For 16 crystals of space group Cmmm that contain tin, the table gives the density and mean nearest-neighbour distance as calculated with PBE in GPAW. The mean atomic mass is not a result of the calculations. It follows directly from the formula.

```
crystal     mean atomic mass (u)  density (g/cm³)  mean nearest-neighbour distance (Å)
SnSiO4                        35            5.711                                 1.86
GeSnO4                        43            6.365                                 1.95
HfSn3O8                       55            7.270                                 2.09
Ba3Ti2SnO9                    51            6.287                                 2.17
Ba3Zr2SnO9                    57            6.374                                 2.27
GeSnS4                        53            3.951                                 2.46
SiSnSe4                       77            5.071                                 2.55
GeSnSe4                       85            5.271                                 2.63
Ge3SnS4                       58            4.555                                 2.73
Hg3SnS4                      106            7.941                                 2.79
Ge3SnSe4                      82            5.678                                 2.84
GeSnTe4                      117            5.732                                 2.87
SnPb3S4                      109            6.806                                 2.96
Ge3SnTe4                     106            6.198                                 3.01
Sn                           119            6.740                                 3.08
CdSnTe2                      122            6.646                                 3.08
```

A larger mean nearest-neighbour distance mostly goes with a higher mean atomic mass in this table. Ge3SnTe4 goes against this tendency. Its mean nearest-neighbour distance is larger than that of GeSnTe4 (3.01 Å against 2.87 Å), yet its mean atomic mass, 106 u, is lower than the 117 u of GeSnTe4. Ge3SnSe4 and GeSnTe4 have nearly the same mean nearest-neighbour distance (2.84 Å and 2.87 Å), but clearly different values of mean atomic mass: 82 u and 117 u.